For 6 crystals of three elements, the refractive index and mean nearest-neighbour distance were calculated with PBE using VASP. The results are collected in the following table. The mean atomic mass is not a product of the calculations. It is fixed by the chemical formula.

| crystal | long-wavelength refractive index | mean atomic mass (u) | mean nearest-neighbour distance (Å) |
|---|---|---|---|
| CsCu3O2 (P-3m1) | 2.102 | 59 | 2.133 |
| MgGeO3 (R32) | 1.966 | 29 | 1.953 |
| K3TlCl4 (Pm-3m) | 1.668 | 58 | 3.210 |
| ZrSiO4 (P321) | 1.583 | 31 | 1.765 |
| NaNO3 (R-3c) | 1.487 | 17 | 1.503 |
| NaHF2 (R-3m) | 1.305 | 15 | 1.447 |

A larger mean nearest-neighbour distance generally goes together with a higher mean atomic mass in this table. The tendency does not hold for MgGeO3 and ZrSiO4. Although the mean nearest-neighbour distance of MgGeO3 is larger (1.953 Å, compared with 1.765 Å), its mean atomic mass of 29 u is lower than the 31 u of ZrSiO4. The mean nearest-neighbour distance ranges from 1.447 Å for NaHF2 to 3.210 Å for K3TlCl4.